# Computed density and mean nearest-neighbour distance of selected crystals with the rock-salt structure

The table below lists the density and mean nearest-neighbour distance of 11 crystals with the rock-salt structure, calculated with LDA in Quantum ESPRESSO.

```
crystal	density (g/cm³)	mean nearest-neighbour distance (Å)
ScBi	8.344	2.9344
AgF	7.665	2.3952
CuSe	7.615	2.4954
AgI	7.599	2.9493
CrC	6.650	1.9986
VO	6.508	2.0441
ZrS	6.058	2.5661
YAs	5.881	2.8492
TiC	5.137	2.1311
GeS	4.689	2.6466
YP	4.640	2.7785
```

For the crystals listed, the density and the mean nearest-neighbour distance appear to be unrelated in any clear way. AgF and AgI have nearly the same density, 7.665 g/cm³ and 7.599 g/cm³, but clearly different mean nearest-neighbour distances, 2.3952 Å and 2.9493 Å.

Densities from LDA are usually slightly too high, because the volumes it gives are slightly smaller than measured.